# Calculated ionisation energy, band gap and electron affinity for films that contain arsenic

For 6 films that contain arsenic, I give the ionisation energy, band gap and electron affinity below. These are calculated values, obtained with AM05 as implemented in Quantum ESPRESSO 7.5. Structures had been relaxed with PBE prior to these runs.

| crystal | crystal structure | film | ionisation energy (eV) | band gap (eV) | electron affinity (eV) |
|---|---|---|---|---|---|
| Al5As3P2(110) | – | 10 Å, P at the surface | 5.36 | 0.79 | 4.6 |
| AlAs(110) | – | 10 Å, As at the surface | 5.30 | 0.78 | 4.5 |
| Al5Sb2As3(110) | – | 10 Å, Sb at the surface | 4.70 | 0.27 | 4.4 |
| Al6As5P(10-10) | P31m | 6.0 Å | 5.44 | 1.01 | 4.4 |
| Al2InAs2P(100) | Imm2 | 8.2 Å | 5.24 | 1.20 | 4.0 |
| Al2GaAs2P(010) | Cm | 4.0 Å | 5.57 | 1.92 | 3.6 |

The ionisation energy and the band gap tend to rise together in this table. I note an exception in Al5As3P2(110) and Al2InAs2P(100). The ionisation energy is 5.36 eV for Al5As3P2(110) and 5.24 eV for Al2InAs2P(100), and the band gap is 0.79 eV and 1.20 eV, so the band gap of Al5As3P2(110) is smaller. Al2GaAs2P(010) has the highest ionisation energy here (5.57 eV), while Al5Sb2As3(110) has the lowest (4.70 eV).